The distance to the site's neighbours and change in volume per atom of germanium-doped crystals

The table below lists the distance to the site's neighbours and change in volume per atom of 9 germanium-doped crystals, all calculated with GFN1-xTB in tblite 0.8.0.

\begin{tabular}{lrrrr}
\hline
crystal & crystal structure & defect & mean distance to neighbours (Å) & change in volume (\%) \\
\hline
B3PN2 & P3m1 & Ge-doped, cell of 24 atoms & 1.97 & 1.61 \\
BP & Imm2 & Ge-doped, −1.2\% biaxial strain in the (110) plane, cell of 32 atoms & 2.04 & 0.73 \\
Si4PbC5 & R3m & Ge-doped, cell of 40 atoms & 2.05 & 0.34 \\
Ti2CN & P4/mmm & Ge-doped, cell of 32 atoms & 2.39 & 5.42 \\
GaP & I-4m2 & Ge-doped, +1.2\% biaxial strain in the (001) plane, cell of 32 atoms & 2.44 & 0.80 \\
AlInAsP & R3m & Ge-doped, cell of 28 atoms & 2.52 & -0.13 \\
Al7InAs2P6 & C2 & Ge-doped, cell of 32 atoms & 2.56 & 0.32 \\
AlGa5As6 & C222 & Ge-doped, cell of 24 atoms & 2.60 & 0.76 \\
Ga3AlAs4 & Amm2 & Ge-doped, cell of 32 atoms & 2.61 & 1.30 \\
\hline
\end{tabular}

Looking at the change in volume per atom, the largest value belongs to Ge-doped Ti2CN (5.42 %) and the smallest to Ge-doped AlInAsP (-0.13 %). In this table, the distance to the site's neighbours shows no clear dependence on the change in volume per atom.